## Volume per atom, formation energy and bulk modulus of crystals that contain titanium

This table covers 11 crystals that contain titanium. Its columns give the volume per atom, formation energy and bulk modulus. The numbers come from PET-OMat-S calculations run in UPET. The column with the mean atomic mass needs no calculation. You can get it from the formula alone.

\begin{tabular}{lrrrr}
\hline
crystal & volume per atom (Å³) & formation energy (eV/atom) & bulk modulus (GPa) & mean atomic mass (u) \\
\hline
Ti2TaAl11Ni2 (P4mm) & 15.031 & -0.334 & 113 & 43.18 \\
ZrTiSiGe (Pm) & 16.992 & -0.751 & 133 & 59.95 \\
HfTi2N (Cmmm) & 14.902 & -1.028 & 140 & 72.06 \\
Ti2SiC (Pmn2\_1) & 12.279 & -0.525 & 160 & 33.96 \\
TiTaSi2 (Pmc2\_1) & 15.112 & -0.618 & 174 & 71.25 \\
TiMoC (I-4m2) & 12.969 & -0.414 & 189 & 51.94 \\
Ti2NbSiC2 (P-6m2) & 12.462 & -0.775 & 196 & 40.12 \\
TiCo2Mo (Cmmm) & 12.951 & -0.115 & 203 & 65.42 \\
Ti2Ta4NbVB8 (C2/m) & 11.743 & -0.561 & 223 & 65.62 \\
ZrTi2VN4 (P2/m) & 10.111 & -1.548 & 252 & 36.74 \\
TiRu4Mo3 (Cmmm) & 14.773 & -0.136 & 252 & 92.50 \\
\hline
\end{tabular}

The table contains 3 crystals that contain molybdenum. For these, the mean bulk modulus comes to 215 GPa. For all others it comes to 174 GPa. A pattern appears when we sort by bulk modulus. As the bulk modulus becomes higher, the volume per atom mostly becomes smaller. Some crystals may break the pattern.

Be careful with this trend. For TiRu4Mo3, the bulk modulus is 252 GPa and the volume per atom is 14.773 Å³. For Ti2SiC, the bulk modulus is 160 GPa and the volume per atom is 12.279 Å³. Here the higher bulk modulus comes with a volume per atom that is larger. TiTaSi2 and HfTi2N give a further exception. Look first at the bulk modulus. TiTaSi2 has 174 GPa, and HfTi2N has 140 GPa. Now look at the volume per atom. TiTaSi2 has 15.112 Å³, and HfTi2N has 14.902 Å³. So the volume per atom of TiTaSi2 is larger, even though its bulk modulus is higher.

One caution applies here. Some of these crystals exist only on paper. Calculations of this kind do not tell us whether all of them can be made.